We begin with a table of 10 point defects in crystals that contain hafnium, giving the maximum atomic spin moment and gap between filled and empty levels of each as calculated with PBE in the program VASP.

```
crystal,crystal structure,defect,max. spin moment of an atom (μB),gap between filled and empty levels (eV)
HfSn3O8,C2/m,6.25% N,0.587,0.991
ZrHfTi2O8,Pmm2,"P-doped, cell of 24 atoms",0.342,0.766
ZrHf3O8,P1,"P-doped, cell of 24 atoms",0.316,0.584
HfTiO4,Cm,12.5% N,0.525,0.409
ZrHfO4,P-4m2,"Cu-doped, cell of 24 atoms",0.949,0.361
Hf3TiO8,I-42m,"La-doped, cell of 24 atoms",0.190,0.000
HfSiC2,P3m1,"N-doped, cell of 32 atoms",0.091,0.000
HfGeO4,I4_1/a,25% Al,0.104,0.000
Li6Hf2O7,C2/c,"Y-doped, cell of 30 atoms",0.204,0.000
Li2HfWO6,R3,"Li vacancy (3-fold site), cell of 39 atoms",0.121,0.000
```

At one end of the range of maximum atomic spin moments stands Cu-doped ZrHfO4, with 0.949 μB. At the other end is N-doped HfSiC2, with 0.091 μB. The maximum atomic spin moment and the gap between filled and empty levels broadly rise together: the crystals with a larger maximum atomic spin moment are, for the most part, those with a larger gap between filled and empty levels. Compare Cu-doped ZrHfO4 with P-doped ZrHfTi2O8: Cu-doped ZrHfO4 has the larger maximum atomic spin moment, 0.949 μB as against 0.342 μB, and yet its gap between filled and empty levels (0.361 eV) is smaller than that of P-doped ZrHfTi2O8 (0.766 eV). If we group together the 3 crystals that contain zirconium, their maximum atomic spin moments average 0.536 μB. The other crystals average 0.260 μB.